## Screening crystals that contain magnesium by density and volume per atom

This screening covered 12 crystals that contain magnesium. Their density and volume per atom were computed with r2SCAN+rVV10 in the unnamed plane-wave code and are collected in the table. Keep in mind that the mean atomic mass is taken from the formula and is not an output of the calculations.

```
crystal                    density (g/cm³)  mean atomic mass (u)  volume per atom (Å³)
MgH2 (CdCl2 type)                     1.33                     9                  11.0
MgO2 (Pa-3)                           3.34                    19                   9.3
MgO (Cmcm)                            3.12                    20                  10.7
MgO (P6_3mc)                          2.84                    20                  11.8
CaMgF4 (R-3m)                         3.37                    23                  11.5
MgS (zinc blende)                     2.08                    28                  22.5
MgS (P6_3mc)                          2.08                    28                  22.5
MgSiS3 (cubic perovskite)             2.66                    30                  18.5
Mg2CdS3 (Immm)                        3.86                    43                  18.4
Mg3PbO4 (Pm)                          5.20                    43                  13.7
MgSe (zinc blende)                    3.29                    52                  26.0
MgSnSb2 (P-4m2)                       4.69                    97                  34.2
```

The volume per atom ranges from 9.3 Å³ for MgO2 to 34.2 Å³ for MgSnSb2. Sorting the table by volume per atom shows the mean atomic mass mostly increasing along with it. Compare MgS (zinc blende) and Mg3PbO4. The volume per atom of MgS (zinc blende) (22.5 Å³) is larger than that of Mg3PbO4 (13.7 Å³), but the mean atomic mass of MgS (zinc blende) (28 u) is lower than that of Mg3PbO4 (43 u). MgS (P6_3mc) and Mg2CdS3 also go against the tendency: MgS (P6_3mc) has the larger volume per atom (22.5 Å³ against 18.4 Å³), yet its mean atomic mass is lower than that of Mg2CdS3 (28 u against 43 u). The 4 crystals that contain oxygen have a mean volume per atom of 11.4 Å³, compared with 20.6 Å³ for the rest.